Calculated formation energies of crystals that contain hafnium

The table lists the formation energies of 13 crystals that contain hafnium, calculated with PBEsol in GPAW. Only the mean atomic mass is taken directly from the formula.

```
crystal      structure  formation energy (eV/atom)  mean atomic mass (u)
ZrHfMo4          F-43m                     −0.1518                   109
SrHfBi6         P4/mmm                     −0.1940                   190
Hf3V2Al3      P6_3/mcm                     −0.2813                    90
HfTi2TaSi8          Pm                     −0.5845                    57
ZrHfSiSnSe8       Pmmm                     −0.6398                    87
Hf3Ti3C4          P3m1                     −0.7259                    73
Zr3HfMo2N6       P-3m1                     −1.1726                    61
HfS2          fluorite                     −1.3010                    81
HfIn2WO7            Cm                     −2.0406                    64
HfWO4           P4/nmm                     −2.4732                    71
ZrHfGe2O6          R3m                     −2.5076                    51
SrHfAl2O6       P4/mmm                     −2.9772                    42
La4Zr2HfO12        R-3                     −3.5384                    58
```

A higher mean atomic mass mostly goes with a higher formation energy. An exception is HfS2: its mean atomic mass is higher than that of HfTi2TaSi8 (81 u against 57 u), yet its formation energy is lower (−1.3010 eV/atom against −0.5845 eV/atom).